## On the band gap and effective electron mass of crystals that contain oxygen

Calculations with LDA in FLEUR yield the band gap and effective electron mass of 7 crystals that contain oxygen, which the table collects. The crystal structures had been relaxed beforehand with PBEsol. The column of mean atomic mass follows from the chemical formula and was not calculated.

\begin{tabular}{lrrr}
\hline
crystal & mean atomic mass (u) & band gap (eV) & electron mass (mₑ) \\
\hline
Sr2TiPbO6 (P4/mmm) & 52.63 & 0.35 & 0.21 \\
ZrGeO4 (P-4m2) & 37.98 & 0.99 & 0.26 \\
CaZnO2 (I4\_1/amd) & 34.36 & 2.46 & 0.34 \\
LiYO2 (P6\_3/mmc) & 31.96 & 3.33 & 0.50 \\
ZrO2 (P4\_2/nmc) & 41.07 & 3.94 & 0.75 \\
YAlO3 (Imma) & 32.78 & 4.31 & 0.78 \\
ScAl3O6 (R3) & 22.19 & 5.09 & 2.39 \\
\hline
\end{tabular}

Whichever of effective electron mass and band gap is used for sorting, the crystals come out in the same order. The largest band gap in the table belongs to ScAl3O6, the smallest band gap to Sr2TiPbO6.